## Computed band gap, maximum zone-centre phonon frequency without LO shift, minimum optical phonon frequency and density of crystals that contain titanium

For 6 crystals that contain titanium, the band gap, maximum zone-centre phonon frequency without LO shift, minimum optical phonon frequency and density given below were calculated with PBEsol using SIESTA.

| crystal | band gap (eV) | max. phonon at Γ, no LO shift (cm⁻¹) | min. optical phonon at Γ (cm⁻¹) | density (g/cm³) |
|---|---|---|---|---|
| TiAl3 (Cu3Au type) | 0.00 | 358.3 | 263.8 | 3.5 |
| MgTiO3 (R-3) | 3.62 | 706.0 | 223.9 | 3.9 |
| Sr2TiO4 (I4/mmm) | 1.96 | 562.2 | 120.8 | 5.1 |
| TiCu (NiAs type) | 0.00 | 333.1 | 122.9 | 5.9 |
| TiCu (R-3m) | 0.00 | 261.8 | 114.3 | 6.7 |
| TiPtSi (half-Heusler) | 0.89 | 301.9 | 258.5 | 9.0 |

The maximum zone-centre phonon frequency without LO shift and the band gap tend to rise together: a higher maximum zone-centre phonon frequency without LO shift usually means a larger band gap. The tendency does not hold for TiAl3 and TiPtSi. Although TiAl3 has the higher maximum zone-centre phonon frequency without LO shift, 358.3 cm⁻¹ compared with 301.9 cm⁻¹, its band gap of 0.00 eV is smaller than the 0.89 eV of TiPtSi.